Crystals of space group P3m1: calculated volume per atom and elastic constant C11

For 9 crystals of space group P3m1, the table gives the volume per atom and elastic constant C11 as we calculate them with PET-OMat-S, using UPET 0.3.1.

| crystal | volume per atom (Å³) | C11 (GPa) |
|---|---|---|
| ZrNb5CN5 | 11.2 | 513 |
| Cr2W2PN3 | 10.3 | 412 |
| TaVC | 12.5 | 406 |
| Ti3Ta3Si2C4 | 12.6 | 353 |
| HfTa3Al2C2 | 15.0 | 306 |
| AlAgS2 | 18.7 | 91 |
| Si5Ge2Sn5 | 26.9 | 76 |
| AlGaIn2Sb4 | 33.3 | 69 |
| Cs3SbAsCl9 | 34.5 | 16 |

In most cases, a higher elastic constant C11 goes with a smaller volume per atom. ZrNb5CN5 and Cr2W2PN3 go against this tendency: ZrNb5CN5 has the higher elastic constant C11 (513 GPa against 412 GPa), yet its volume per atom is larger, 11.2 Å³ against 10.3 Å³. The mean volume per atom comes to 12.8 Å³ for the 4 crystals that contain carbon and to 24.7 Å³ for the others.